Young's modulus and elastic constant C33 for a set of crystals that contain tantalum

Below are calculated values of Young's modulus and elastic constant C33 for 10 crystals that contain tantalum. The calculations used r2SCAN in VASP 6.6.1.

```
crystal,structure,Young's modulus (GPa),C33 (GPa)
TaN,NiAs type,518,832.7
TaSi2,P6_422,370,492.0
TaP,WC type,328,448.4
TaP,I4_1md,316,311.1
TaAl10W,P312,239,284.5
TaN,wurtzite,215,550.1
TaPd,P4/nmm,195,293.7
ZrTaSi2,P4/mmm,166,337.6
TaS4,P4/mcc,140,188.5
TaPbAsO6,P312,131,120.8
```

Crystals with a higher elastic constant C33 mostly have a higher Young's modulus as well. The tendency has exceptions. ZrTaSi2 and TaAl10W do not fit the tendency. The elastic constant C33 is 337.6 GPa for ZrTaSi2 and 284.5 GPa for TaAl10W. The Young's modulus is 166 GPa for ZrTaSi2 and 239 GPa for TaAl10W, so the Young's modulus of ZrTaSi2 is lower. The highest elastic constant C33 here is 832.7 GPa, for TaN (NiAs type). The lowest is 120.8 GPa, for TaPbAsO6.